Using CP2K with PBE, the mean nearest-neighbour distance, work function, surface energy and density of states near the Fermi level were computed for 7 films that contain sulfur. The table below summarises the results.

```json
[
  {"crystal": "ScCu2PS2(100)", "crystal structure": "I4/mmm", "film": "7.3 Å", "mean nearest-neighbour distance (Å)": 2.34, "work function (eV)": 5.854, "surface energy (J/m²)": 0.67, "DOS within 0.2 eV of the Fermi level (states/eV per atom)": 0.7},
  {"crystal": "NiS(10-10)", "crystal structure": "NiAs type", "film": "14.9 Å", "mean nearest-neighbour distance (Å)": 2.35, "work function (eV)": 5.204, "surface energy (J/m²)": 0.50, "DOS within 0.2 eV of the Fermi level (states/eV per atom)": 0.7},
  {"crystal": "NbPS(001)", "crystal structure": "Immm", "film": "5.9 Å", "mean nearest-neighbour distance (Å)": 2.46, "work function (eV)": 5.160, "surface energy (J/m²)": 1.41, "DOS within 0.2 eV of the Fermi level (states/eV per atom)": 0.5},
  {"crystal": "Ni2SeS(11-20)", "crystal structure": "P-6m2", "film": "3.6 Å", "mean nearest-neighbour distance (Å)": 2.26, "work function (eV)": 4.887, "surface energy (J/m²)": 0.11, "DOS within 0.2 eV of the Fermi level (states/eV per atom)": 1.1},
  {"crystal": "CoMo2S4(110)", "crystal structure": "C2/m", "film": "9.2 Å", "mean nearest-neighbour distance (Å)": 2.30, "work function (eV)": 4.806, "surface energy (J/m²)": 0.92, "DOS within 0.2 eV of the Fermi level (states/eV per atom)": 0.6},
  {"crystal": "NiS2(001)", "crystal structure": "Pa-3", "film": "8.3 Å", "mean nearest-neighbour distance (Å)": 2.17, "work function (eV)": 4.676, "surface energy (J/m²)": 0.24, "DOS within 0.2 eV of the Fermi level (states/eV per atom)": 0.7},
  {"crystal": "Ni3S2(10-11)", "crystal structure": "R32", "film": "12.2 Å", "mean nearest-neighbour distance (Å)": 2.24, "work function (eV)": 4.655, "surface energy (J/m²)": 0.68, "DOS within 0.2 eV of the Fermi level (states/eV per atom)": 0.5}
]
```

No crystal in the table exceeded ScCu2PS2(100) in work function (5.854 eV), and none fell below Ni3S2(10-11) (4.655 eV). Crystals with a larger work function tended to have a larger mean nearest-neighbour distance as well. This tendency did not hold for ScCu2PS2(100) and NbPS(001). Although ScCu2PS2(100) had the larger work function (5.854 eV against 5.160 eV), its mean nearest-neighbour distance of 2.34 Å was smaller than the 2.46 Å of NbPS(001). Splitting the table gave a mean work function of 4.856 eV for the 4 crystals that contain nickel and of 5.273 eV for the others.